Here we look at 18 point defects in crystals that contain silicon. For each one, the table gives the outward shift of the neighbours, maximum shift of a host atom and defect formation energy, calculated with MACE-MPA-0 using MACE.

| crystal | crystal structure | defect | mean outward shift of neighbours (Å) | max. shift of a host atom (Å) | defect formation energy (eV) |
|---|---|---|---|---|---|
| Si5Ge2 | Imm2 | Si-on-Ge antisite (site 3 of 4), cell of 28 atoms | -0.032 | 0.034 | -0.03 |
| Ti3MoSi4 | Pm | Ti-on-Mo antisite, cell of 32 atoms | 0.006 | 0.042 | -0.91 |
| Si3GeO8 | Immm | Ge-on-Si antisite (site 2 of 2), cell of 36 atoms | 0.071 | 0.091 | 3.10 |
| TiSi4C5 | R3m | Ti-on-Si antisite (site 2 of 4), cell of 40 atoms | 0.085 | 0.106 | 1.36 |
| Si2GeN4 | P2_1/m | N vacancy (site 3 of 4), cell of 27 atoms | -0.069 | 0.130 | 4.64 |
| SiGeSn2O8 | Cmm2 | Sn vacancy (site 2 of 2), cell of 23 atoms | 0.050 | 0.132 | 10.22 |
| Si3Ge2SnN8 | C2 | N vacancy (site 1 of 4), cell of 27 atoms | 0.051 | 0.194 | 3.00 |
| SiGeN2O | Cm | O vacancy (next to 2 Si), cell of 29 atoms | -0.227 | 0.234 | 6.07 |
| TiSiC2 | P3m1 | Ti-on-Si antisite, cell of 36 atoms | 0.100 | 0.243 | -0.54 |
| Si2Ge | P3m1 | Ge vacancy (site 1 of 4), cell of 47 atoms | -0.218 | 0.249 | 2.63 |
| YCoIrSi2 | I-4m2 | Y-on-Co antisite, cell of 25 atoms | 0.292 | 0.293 | 2.57 |
| Si4GeSnN8 | Pm | Sn-on-Si antisite (site 3 of 4), cell of 28 atoms | 0.231 | 0.359 | 3.95 |
| TaSi5Ge6 | P-4m2 | Si-on-Ge antisite (site 1 of 3), cell of 24 atoms | -0.036 | 0.387 | -0.11 |
| Si | C2/m | Si vacancy (site 3 of 4), cell of 47 atoms | -0.306 | 0.413 | 2.28 |
| Hf2SiSnO8 | Immm | O vacancy (next to 2 Hf and 1 Sn), cell of 35 atoms | -0.048 | 0.499 | 4.69 |
| ZrSi5N8 | I-4 | Zr-on-Si antisite (site 1 of 2), cell of 28 atoms | 0.276 | 0.512 | -0.68 |
| Y2Si2O7 | C2/m | O vacancy (site 1 of 3), cell of 32 atoms | -0.018 | 0.700 | 6.31 |
| NiSi3P4 | Fmm2 | P-on-Ni antisite, +0.75% biaxial strain in the (110) plane, cell of 32 atoms | 0.169 | 0.816 | 3.16 |

In this table, the defect formation energy and the maximum shift of a host atom do not seem to be related in any clear way. All defects in this section are neutral. Their energies refer to atoms being exchanged with the pure elements.